Maximum gap near the Fermi level and maximum atomic spin moment for point defects in crystals that contain titanium

Here are maximum gap near the Fermi level and maximum atomic spin moment for 8 point defects in crystals that contain titanium. The calculations used HSE03 and were carried out in VASP. Geometries were taken from a PBEsol relaxation done beforehand.

```
crystal,crystal structure,defect,max. gap near the Fermi level (eV),max. spin moment of an atom (μB)
Ba2TiSnO6,Fm-3m,"Cu interstitial, cell of 31 atoms",2.396,0.458
TiSiN2O,Cc,25% Cl,2.231,0.626
TiGeO3,–,"Al-doped, sheet, cell of 30 atoms",2.135,0.154
Sc2Ti2O7,C2/m,25% Pb,1.984,0.254
MgTiO3,C2/m,"P-doped, cell of 30 atoms",1.894,0.670
RbKTiCl6,F-43m,"Sb-doped, cell of 36 atoms",1.679,0.223
TiSiC2,P6_3mc,"Sc-doped, cell of 32 atoms",1.434,0.129
SrTiO3,P4/mmm,"16.7% N, +1% biaxial strain in the (001) plane",0.800,0.575
```

No clear trend links maximum atomic spin moment and maximum gap near the Fermi level in these data.